### Crystals of space group I4/mmm that contain sulfur: volume per atom and density

We consider here 14 crystals of space group I4/mmm that contain sulfur, whose volume per atom and density were computed with PBE in VASP 6.6.1 and are listed in the table that follows. It should be borne in mind that the mean atomic mass follows from the formula rather than from the calculations.

| crystal | mean atomic mass (u) | volume per atom (Å³) | density (g/cm³) |
|---|---|---|---|
| Zn3S | 57 | 18.08 | 5.240 |
| Cu2BiS2 | 80 | 18.15 | 7.323 |
| Be2Cd2S | 55 | 18.62 | 4.903 |
| ZrGa2S2 | 59 | 18.93 | 5.172 |
| SiS3 | 31 | 19.28 | 2.676 |
| Be3Te2S | 52 | 19.39 | 4.486 |
| Zr2SeS2 | 65 | 21.21 | 5.097 |
| Nb2Sn2S | 91 | 21.51 | 7.030 |
| Ge5S | 66 | 21.58 | 5.068 |
| Mg4S | 26 | 23.11 | 1.858 |
| MgCdS4 | 44 | 23.30 | 3.147 |
| In2GeS2 | 73 | 24.01 | 5.068 |
| HgS2 | 88 | 24.15 | 6.067 |
| ZnCd2SeS2 | 72 | 28.30 | 4.237 |

The density is highest for Cu2BiS2, with 7.323 g/cm³, and lowest for Mg4S, with 1.858 g/cm³. Taken as a whole, the table shows the mean atomic mass increasing with the density, albeit not in every case. Compare Zn3S with ZnCd2SeS2: the density is higher for Zn3S (5.240 g/cm³, against 4.237 g/cm³), whereas the mean atomic mass is lower (57 u, against 72 u). Why should ZnCd2SeS2 be less dense than Zn3S when its atoms are heavier? The answer is the volume per atom, 28.30 Å³ for ZnCd2SeS2 as against 18.08 Å³, which more than offsets the greater mass.